The band gaps shown here were obtained from RPBE calculations in GPAW for 12 crystals that contain chlorine. Before these calculations, all structures had been relaxed with PBE. The mean atomic mass was not calculated in the runs. It was worked out from the chemical formula.

| crystal | structure | mean atomic mass (u) | band gap (eV) |
|---|---|---|---|
| Li2ClF | P3m1 | 17.08 | 5.567 |
| RbKCl2 | P4/mmm | 48.87 | 5.087 |
| Cs3BiSbCl9 | P3m1 | 74.89 | 2.875 |
| Na6MnCl8 | Fm-3m | 31.77 | 2.715 |
| K2PtCl6 | Fm-3m | 54.00 | 1.838 |
| AgCl | rock salt | 71.66 | 1.077 |
| Be2GaN2Cl | P-6m2 | 25.20 | 0.727 |
| Cd2AsCl | P3m1 | 83.80 | 0.000 |
| CsTiCl3 | P6_3/mmc | 57.43 | 0.000 |
| Hg2BiCl | R3m | 161.40 | 0.000 |
| Cu2BiCl | R3m | 92.88 | 0.000 |
| Mg2BiCl | R3m | 73.26 | 0.000 |

When the crystals were compared, those with a larger band gap mostly had a lower mean atomic mass. An exception to this was Cs3BiSbCl9: its band gap (2.875 eV) was larger than that of Be2GaN2Cl (0.727 eV), but its mean atomic mass (74.89 u) was higher than that of Be2GaN2Cl (25.20 u).